Summary of densities of states near the Fermi level for crystals that contain germanium

For 6 crystals that contain germanium, the densities of states near the Fermi level were calculated with OFR2 in VASP. The results are given in the following table. All crystal structures had been relaxed with r2SCAN before the present calculations were made. The mean atomic mass listed in the table is obtained from the formula and not from the calculations.

| crystal | structure | mean atomic mass (u) | DOS within 0.2 eV of the Fermi level (states/eV per atom) |
|---|---|---|---|
| CuGeBiSe | R3m | 106.0 | 0.12 |
| SiGe2Sn3 | P3m1 | 88.2 | 0.01 |
| BaMg2Ge2 | I4/mmm | 66.2 | 0.28 |
| V3Ge | Pm-3n | 56.4 | 1.47 |
| NiGe | Pnma | 65.7 | 0.32 |
| Ti4InGeC2 | P-6m2 | 50.4 | 0.41 |

As a rule, though not without exceptions, the crystals with the higher density of states near the Fermi level are those with the lower mean atomic mass. One exception is CuGeBiSe, compared with SiGe2Sn3. Although the density of states near the Fermi level of CuGeBiSe is higher (0.12 states/eV per atom against 0.01 states/eV per atom), its mean atomic mass (106.0 u) is higher than that of SiGe2Sn3 (88.2 u). The density of states near the Fermi level ranges from 0.01 states/eV per atom for SiGe2Sn3 to 1.47 states/eV per atom for V3Ge.